### Calculated mean nearest-neighbour distance and surface energy of films with (110) faces

For this exercise we take 17 films with (110) faces and tabulate their mean nearest-neighbour distance and surface energy, values that were calculated with MACE-MPA-0 using MACE.

| crystal | crystal structure | film | mean nearest-neighbour distance (Å) | surface energy (J/m²) |
|---|---|---|---|---|
| Sc2AlGaN4(110) | P4/mmm | 4.3 Å | 2.056 | 0.893 |
| FeRu2Sn(110) | Heusler | 6.5 Å | 2.651 | 1.645 |
| PaSO(110) | half-Heusler | 6.3 Å | 2.411 | 0.032 |
| Ta(110) | bcc | 14.1 Å | 2.833 | 2.206 |
| HfTi2N3(110) | I4/mmm | 6.5 Å | 2.099 | 1.386 |
| NbAs(110) | I4_1md | 6.1 Å | 2.555 | 1.688 |
| LuS(110) | rock salt | 9.4 Å | 2.687 | 0.868 |
| Ga2Cu(110) | antifluorite | 4.1 Å | 2.543 | 0.737 |
| CaO(110) | rock salt | 3.4 Å | 2.157 | 1.184 |
| Mg3Zn2O5(110) | I4/mmm | 4.3 Å | 2.126 | 0.701 |
| ZnGeP2(110) | I-42d | 7.7 Å | 2.339 | 0.643 |
| ZrTiN2(110) | P4/mmm | 8.9 Å | 2.156 | 1.274 |
| Ni2Cu3(110) | I4/mmm | 3.5 Å | 2.411 | 1.695 |
| Al4Ni(110) | I4/m | 17.3 Å | 2.543 | 0.485 |
| Ni3Se4(110) | C2/m | 6.9 Å | 2.324 | 0.464 |
| CdRh2Pb3(110) | Fmm2 | 7.5 Å | 2.773 | 0.660 |
| MnNi(110) | P4/mmm | 8.2 Å | 2.479 | 1.697 |

The surface energy ranges from 0.032 J/m² for PaSO(110) up to 2.206 J/m² for Ta(110). If we compare the mean nearest-neighbour distance with the surface energy, no clear pattern emerges from these crystals.